## A table of crystals of space group P2/m with their Drude plasma energy, Debye temperature, bulk modulus and minimum optical phonon frequency

Below are the Drude plasma energy, Debye temperature, bulk modulus and minimum optical phonon frequency of 7 crystals of space group P2/m. We calculated them with r2SCAN, using the unnamed code.

| crystal | Drude plasma energy (eV) | elastic Debye temperature (K) | bulk modulus (GPa) | min. optical phonon at Γ (cm⁻¹) |
|---|---|---|---|---|
| Al5Co | 5.184 | 591 | 119.2 | 116 |
| WMo3 | 8.156 | 438 | 283.7 | 139 |
| NbMo3 | 7.499 | 435 | 247.9 | 175 |
| TiMo3 | 6.522 | 417 | 227.0 | 189 |
| NbWMo2 | 7.126 | 406 | 258.7 | 160 |
| TiNbMo2 | 6.556 | 347 | 201.1 | 165 |
| TaNbMo2 | 7.624 | 334 | 230.0 | 144 |

WMo3 has the highest Drude plasma energy in the table, at 8.156 eV. Al5Co has the lowest Drude plasma energy, at 5.184 eV. Crystals with a higher Drude plasma energy tend to have a higher bulk modulus as well. The rule is not strict. TaNbMo2 and NbWMo2 break the pattern. With 7.624 eV against 7.126 eV, TaNbMo2 has the higher Drude plasma energy. Its bulk modulus of 230.0 GPa is lower than the 258.7 GPa of NbWMo2.